This entry collects change in volume per atom and distance to the site's neighbours for 15 point defects in crystals that contain molybdenum. The values come from r2SCAN+D3(BJ) calculations carried out in VASP.

```
crystal,crystal structure,defect,change in volume (%),mean distance to neighbours (Å)
Mo4Se7S,R3m,"I-doped, cell of 24 atoms",2.281,2.807
TiMoSe4,P-6m2,"Al-doped, cell of 24 atoms",1.976,2.567
ZrMoS4,R3m,"Hf-doped, cell of 24 atoms",-0.226,2.506
TaMo3Se8,P-6m2,3.12% Bi,0.708,2.878
MoS2,R3m,"Ta-doped, cell of 36 atoms",-0.163,2.436
VWMo2S8,Pmm2,12.5% As,0.550,2.577
NbMoSe4,P-6m2,"In-doped, cell of 24 atoms",4.015,2.698
WMoSe2S2,P3m1,12.5% Sb,1.294,2.773
ReWMo2S8,Pmm2,"In-doped, cell of 24 atoms",2.759,2.529
Mo2Se3S,P3m1,"P-doped, cell of 24 atoms",-0.758,2.406
WMoS4,Pmma,"N-doped, cell of 24 atoms",-1.415,2.006
WMoTeSe3,P3m1,16.7% In,2.121,2.744
W3MoSeS7,P3m1,4.76% Sb,1.492,2.750
TiMoTe2Se2,P3m1,"Br-doped, cell of 24 atoms",0.328,2.651
W2Mo2SeS7,P3m1,14.3% P,-0.603,2.409
```

In-doped NbMoSe4 has the largest change in volume per atom in the table, at 4.015 %, while N-doped WMoS4 has the smallest, at −1.415 %. As a rule, though not always, a larger change in volume per atom comes with a larger distance to the site's neighbours. Compare In-doped ReWMo2S8 and TaMo3Se8 with 3.12% Bi: the change in volume per atom is larger for In-doped ReWMo2S8 (2.759 % as opposed to 0.708 %), yet the distance to the site's neighbours of In-doped ReWMo2S8 is smaller, at 2.529 Å against 2.878 Å. Another exception is In-doped NbMoSe4, whose change in volume per atom of 4.015 % is larger than the 1.294 % of WMoSe2S2 with 12.5% Sb, while its distance to the site's neighbours of 2.698 Å is nonetheless smaller than that of WMoSe2S2 with 12.5% Sb, which is 2.773 Å. Averaged over the 10 crystals that contain sulfur, the change in volume per atom is 0.521 %, compared with 1.830 % for the others.